Calculated density, formation energy and net spin moment per atom of crystals of space group Cmmm

For 16 crystals of space group Cmmm, we calculated the density, formation energy and net spin moment per atom with r2SCAN, using the unnamed plane-wave code, and collect the results in the following table.

```
crystal    density (g/cm³)  formation energy (eV/atom)  net moment per atom (μB)
HfTi2NbO8              6.0                       -3.27                     0.083
MgFeF4                 3.8                       -3.08                     0.667
HfTi2MoO8              6.2                       -3.07                     0.167
Nb3VO8                 5.5                       -2.81                     0.333
NbVO4                  5.2                       -2.78                     0.333
TiNbCr2O8              5.0                       -2.71                     0.417
TiNbMn2O8              5.0                       -2.59                     0.583
TiNbRu2O8              6.0                       -2.13                     0.249
MoSnO4                 6.5                       -1.89                     0.333
VIrO4                  8.3                       -1.76                     0.113
BaCu3O4                5.4                       -1.31                     0.125
FeNiCl4                3.6                       -1.04                     0.334
ThFeB4                 8.6                       -0.49                     0.322
Fe6Co5Ni               8.3                       -0.18                     2.337
Fe5Co3Ni2              8.3                       -0.12                     2.223
CoW7                  18.1                        0.11                     0.278
```

In this table, the net spin moment per atom and the density show no clear relation to each other. The net spin moment per atom ranges from 0.083 μB for HfTi2NbO8 to 2.337 μB for Fe6Co5Ni. The 3 crystals that contain nickel have a mean net spin moment per atom of 1.631 μB, compared with 0.308 μB for the remaining crystals.